### Table of volume per atom and density for crystals that contain lanthanum

The table lists volume per atom and density for 11 crystals that contain lanthanum. All values were calculated with PBEsol in VASP.

```
crystal    structure  volume per atom (Å³)  density (g/cm³)
Li5LaSi4        P4/m                  16.9              2.8
LaAl2Ge2       P-3m1                  22.0              5.1
CaLa2CrO6        R-3                  12.9              6.0
La2InSi         Amm2                  28.2              6.2
LiLa3In4        I4mm                  27.9              6.6
La3YN4         Pm-3m                  17.1              6.8
La6InHgC2     P4/mmm                  27.3              7.1
LaMg2Ni9        R-3m                  13.2              7.5
BaLaCd10        Pmmm                  24.9              7.8
La2CdRh2      P4/mbm                  22.4              8.8
LaZn3Pb2      P6/mmm                  23.4              8.9
```

The density is highest for LaZn3Pb2 (8.9 g/cm³). It is lowest for Li5LaSi4 (2.8 g/cm³). Across this table, knowing the volume per atom of a crystal says little about its density.

To obtain density in g/cm³, divide the mean atomic mass in u by the volume per atom in Å³. Then multiply by 1.6605. For LaAl2Ge2 the volume per atom is 22.0 Å³, close to the 22.4 Å³ of La2CdRh2. The density of LaAl2Ge2, 5.1 g/cm³, differs clearly from the 8.8 g/cm³ of La2CdRh2.